Crystals that contain sodium: band gap on the k-point mesh and maximum atomic spin moment

The table lists band gap on the k-point mesh and maximum atomic spin moment for 18 crystals that contain sodium, calculated with r2SCAN in VASP. All structures were first relaxed with PBE+U and then used as input. A gap below 0.1 eV counts as zero. The column for mean atomic mass is computed from the formula alone.

| crystal | structure | gap on the k-point mesh (eV) | mean atomic mass (u) | max. spin moment of an atom (μB) |
|---|---|---|---|---|
| NaLa4CoO8 | Cmmm | 0.59 | 54.68 | 0.00 |
| Na2NiBiF7 | Ima2 | 3.13 | 40.60 | 1.75 |
| CsNa2FeO3 | Pmmn | 0.00 | 40.39 | 3.60 |
| Na2Ni5Ge4O14 | P-1 | 1.48 | 34.16 | 1.71 |
| NaNbFeO4 | P4_322 | 0.73 | 33.68 | 3.62 |
| NaVCdF6 | P-31c | 1.17 | 33.37 | 1.85 |
| Na2Nb2MnO7 | Cmcm | 1.74 | 33.23 | 4.56 |
| NaYV2O6 | Pmn2_1 | 0.00 | 30.98 | 0.94 |
| NaCrAsO4 | P-1 | 0.70 | 30.56 | 3.69 |
| NaCr8O13 | R-3 | 0.00 | 29.41 | 2.82 |
| K2NaCo2F7 | Fmmm | 0.00 | 29.34 | 2.71 |
| NaCrNiF6 | P4_2nm | 3.13 | 27.52 | 2.90 |
| NaVMnF6 | P4_2nm | 1.07 | 26.98 | 4.63 |
| Na2V2NiO7 | P1 | 1.71 | 26.55 | 1.67 |
| Na3NiF6 | P2_1/c | 1.08 | 24.17 | 2.22 |
| Na2FeS2O6 | C2/m | 1.20 | 23.81 | 3.65 |
| Na6Ti2MnF18 | P-3m1 | 3.44 | 23.35 | 2.83 |
| Na2Li2VO4 | Cmcm | 0.73 | 19.42 | 0.91 |

Within this set, mean atomic mass does not follow band gap on the k-point mesh in any clear way. Mean band gap on the k-point mesh: 2.11 eV for the 5 crystals that contain nickel, 0.87 eV for the remaining ones.